Titanium-doped crystals and their density of states near the Fermi level, distance to the site's neighbours and substitution energy

Let's start with the table. It has 9 titanium-doped crystals, and the density of states near the Fermi level, distance to the site's neighbours and substitution energy for each come from calculations with r2SCAN in VASP 6.6.1.

| crystal | crystal structure | defect | DOS within 0.4 eV of the Fermi level (states/eV per atom) | mean distance to neighbours (Å) | substitution energy (eV) |
|---|---|---|---|---|---|
| CuRh2Se4 | spinel | Ti-doped, cell of 28 atoms | 0.392 | 2.56 | -2.534 |
| TaB2 | P6/mmm | Ti-doped, cell of 24 atoms | 0.292 | 2.41 | -1.659 |
| NbB2 | P6/mmm | Ti-doped, cell of 24 atoms | 0.307 | 2.42 | -1.191 |
| TaWMoP3 | P3m1 | Ti-doped, cell of 24 atoms | 0.394 | 2.51 | -0.674 |
| CoSi2 | fluorite | Ti-doped, cell of 24 atoms | 0.383 | 2.35 | -0.103 |
| Zr3HfN4 | Pm-3m | Ti-doped, cell of 32 atoms | 0.311 | 2.29 | 0.309 |
| ScNi2 | cubic Laves | Ti-doped, cell of 24 atoms | 0.804 | 2.83 | 0.574 |
| ZrHfCN | P3m1 | Ti-doped, cell of 36 atoms | 0.294 | 2.26 | 0.580 |
| ScAg | CsCl type | Ti-doped, cell of 32 atoms | 0.893 | 2.87 | 1.190 |

A crystal with a larger distance to the site's neighbours here usually also has a higher density of states near the Fermi level, though it isn't a strict rule. Not every crystal fits, though. Ti-doped TaB2 has a distance to the site's neighbours of 2.41 Å against 2.29 Å for Ti-doped Zr3HfN4, but its density of states near the Fermi level, at 0.292 states/eV per atom, is lower than the 0.311 states/eV per atom of Ti-doped Zr3HfN4. For distance to the site's neighbours, the two ends are Ti-doped ScAg at 2.87 Å and Ti-doped ZrHfCN at 2.26 Å.